**Table of maximum shift of a host atom, outward shift of the neighbours, defect formation energy and density of states near the Fermi level for point defects in crystals that contain niobium**

Here are maximum shift of a host atom, outward shift of the neighbours, defect formation energy and density of states near the Fermi level for 6 point defects in crystals that contain niobium. The calculations used PBE+D3(BJ) and were carried out in GPAW 26.7.0.

\begin{tabular}{lrrrrrr}
\hline
crystal & crystal structure & defect & max. shift of a host atom (Å) & mean outward shift of neighbours (Å) & defect formation energy (eV) & DOS within 0.4 eV of the Fermi level (states/eV per atom) \\
\hline
TaNbW2Se8 & P-6m2 & Se vacancy (site 4 of 4), cell of 35 atoms & 0.06 & 0.06 & 3.11 & 0.4 \\
NbWMo2S8 & P3m1 & S vacancy (site 6 of 8), cell of 35 atoms & 0.08 & 0.00 & 3.37 & 0.3 \\
Nb2TeSe3 & P3m1 & Te-on-Se antisite (site 2 of 3), +1\% biaxial strain in the (0001) plane, cell of 24 atoms & 0.12 & 0.11 & 0.57 & 0.7 \\
NbWSe2S2 & P-6m2 & Se-on-W antisite, cell of 24 atoms & 0.14 & 0.10 & 5.12 & 0.5 \\
NbWSe4 & P-6m2 & Se-on-W antisite, cell of 24 atoms & 0.17 & 0.11 & 4.18 & 0.5 \\
NbMoS4 & P-3m1 & Mo vacancy, cell of 35 atoms & 0.32 & 0.01 & 6.33 & 0.4 \\
\hline
\end{tabular}

Where the density of states near the Fermi level is higher, the outward shift of the neighbours is usually larger too. For the 3 crystals that contain sulfur, the density of states near the Fermi level averages 0.4 states/eV per atom. For all others it averages 0.5 states/eV per atom. All defects are neutral. Their energies refer to atoms exchanged with the pure elements.